Computed formation energy and longitudinal speed of sound for crystals of space group Cm

The table below lists 7 crystals of space group Cm with their formation energy and longitudinal speed of sound, all calculated with PET-MAD-S 1.6 in UPET.

```
crystal,formation energy (eV/atom),longitudinal speed of sound (km/s)
Ti2TaNbSi8,-0.479,6.865
Zn6Se5S,-0.888,4.469
ScGa2N3,-1.038,7.194
Pb6Te3Se2S,-0.593,3.015
Zn3Al3SbAs2Se3,-0.666,4.729
Ba4CdSnAs4,-1.099,3.312
Al5Sb2As3,-0.446,5.194
```

There is no clear trend between the formation energy and the longitudinal speed of sound here. Of all entries, Al5Sb2As3 has the highest formation energy (−0.446 eV/atom), while the formation energy of Ba4CdSnAs4 is lowest (−1.099 eV/atom).